# Crystals of space group P2_1/c that contain selenium: lattice parameter c and transverse speed of sound

Each row of the table belongs to one of 6 crystals of space group P2_1/c that contain selenium and shows its lattice parameter c and transverse speed of sound, as MACE calculates them with MACE-MPA-0.

| crystal | c (Å) | transverse speed of sound (km/s) |
|---|---|---|
| TaRuSe4 | 6.18 | 2.45 |
| TaSeN | 5.68 | 2.45 |
| IrRuSe4 | 6.04 | 3.33 |
| VInSe4 | 6.47 | 2.03 |
| PdPtSe4 | 6.24 | 1.77 |
| SiSnSe4 | 6.65 | 1.75 |

The transverse speed of sound ranges from 1.75 km/s for SiSnSe4 to 3.33 km/s for IrRuSe4. The lattice parameter c and the transverse speed of sound tend to move in opposite directions: a larger lattice parameter c usually comes with a lower transverse speed of sound. The tendency does not hold for IrRuSe4 and TaSeN. Although IrRuSe4 has a larger lattice parameter c (6.04 Å against 5.68 Å), its transverse speed of sound is higher than that of TaSeN (3.33 km/s against 2.45 km/s).